### Table of electron affinity and band gap for films that contain oxygen

Below are 13 films that contain oxygen with their electron affinity and band gap, all computed with PBEsol using VASP 6.6.1.

| crystal | crystal structure | film | electron affinity (eV) | band gap (eV) |
|---|---|---|---|---|
| ZnO(100) | P4_2/mnm | 11.0 Å | 4.77 | 0.96 |
| CaCdS2O8(010) | Amm2 | 3.5 Å | 4.12 | 3.20 |
| BaO2(001) | I4/mmm | 3.4 Å | 1.76 | 2.44 |
| Hf3Se2O4(101) | – | 9 Å, Se at the surface | 4.52 | 1.31 |
| ZrHfO4(100) | Pmmn | 7.1 Å | 2.35 | 3.50 |
| KAgSiO3(001) | C2/c | 10.0 Å | 1.83 | 2.15 |
| LuInO3(10-11) | R-3 | 9.2 Å | 3.46 | 1.66 |
| BeO(001) | P4_2/mnm | 13.4 Å | 1.50 | 5.53 |
| Y3AlO6(010) | Cm | 3.5 Å | 2.25 | 2.99 |
| SrWO4(001) | I4_1/a | 8.9 Å | 2.82 | 4.43 |
| LaClO(100) | P4/nmm | 8.1 Å | 1.54 | 4.24 |
| Ce2ZrO6(10-10) | P-3m1 | 6.5 Å | 3.72 | 1.98 |
| Sc2O3(11-20) | R-3 | 5.4 Å | 2.23 | 3.57 |

The largest electron affinity belongs to ZnO(100), at 4.77 eV, and the smallest electron affinity to BeO(001), at 1.50 eV. Crystals with a larger electron affinity tend to have a smaller band gap. Not every pair fits. Although the electron affinity of SrWO4(001) is larger than that of BaO2(001) (2.82 eV, 1.76 eV), its band gap, 4.43 eV, is larger than the 2.44 eV of BaO2(001).